Calculated defect formation energy and gap between filled and empty levels are given for 13 point defects in crystals that contain aluminium. The calculations were done with PBEsol in Quantum ESPRESSO 7.5.

<table>
<tr><th>crystal</th><th>crystal structure</th><th>defect</th><th>defect formation energy (eV)</th><th>gap between filled and empty levels (eV)</th></tr>
<tr><td>Al6InAs2P5</td><td>Imm2</td><td>Al vacancy (site 2 of 6), cell of 27 atoms</td><td>4.92</td><td>0.00</td></tr>
<tr><td>Ti3Al</td><td>P6_3/mmc</td><td>Ti vacancy, cell of 23 atoms</td><td>2.06</td><td>0.00</td></tr>
<tr><td>AlInP2</td><td>Pmc2_1</td><td>Al-on-In antisite, cell of 32 atoms</td><td>−0.69</td><td>1.45</td></tr>
<tr><td>Sc2AlGa2N5</td><td>R-3m</td><td>Ga-on-Al antisite, cell of 40 atoms</td><td>2.30</td><td>1.20</td></tr>
<tr><td>AlGaO3</td><td>Cm</td><td>O interstitial, cell of 31 atoms</td><td>1.99</td><td>3.21</td></tr>
<tr><td>Sc2AlN3</td><td>P-3m1</td><td>Al vacancy, cell of 23 atoms</td><td>8.16</td><td>0.00</td></tr>
<tr><td>AlGaIn2N4</td><td>P3m1</td><td>In-on-Ga antisite (site 2 of 2), cell of 48 atoms</td><td>1.00</td><td>0.22</td></tr>
<tr><td>Al6SbAsP4</td><td>Cm</td><td>P-on-Al antisite (site 2 of 6), cell of 36 atoms</td><td>2.69</td><td>0.47</td></tr>
<tr><td>YScAlN3</td><td>P3m1</td><td>Al-on-Y antisite, cell of 24 atoms</td><td>1.50</td><td>0.62</td></tr>
<tr><td>AlGa2N3</td><td>Cmc2_1</td><td>N vacancy (site 1 of 3), cell of 23 atoms</td><td>4.10</td><td>0.00</td></tr>
<tr><td>GaAl3N4</td><td>P-43m</td><td>N vacancy, cell of 31 atoms</td><td>5.37</td><td>0.00</td></tr>
<tr><td>AlIn3O6</td><td>R3</td><td>Al-on-In antisite (site 1 of 3), cell of 40 atoms</td><td>−2.86</td><td>1.74</td></tr>
<tr><td>ScAl2In3N6</td><td>Cm</td><td>Al-on-In antisite (site 3 of 3), cell of 36 atoms</td><td>−2.43</td><td>1.29</td></tr>
</table>

When the crystals are compared, a higher defect formation energy is usually matched by a smaller gap between filled and empty levels. Against this tendency, the gap between filled and empty levels of the Ga-on-Al antisite in Sc2AlGa2N5 (1.20 eV) is larger than that of the In-on-Ga antisite in AlGaIn2N4 (0.22 eV), although the Ga-on-Al antisite in Sc2AlGa2N5 has a higher defect formation energy (2.30 eV against 1.00 eV). Neutral defects are considered. The energies are for atoms exchanged with the pure elements.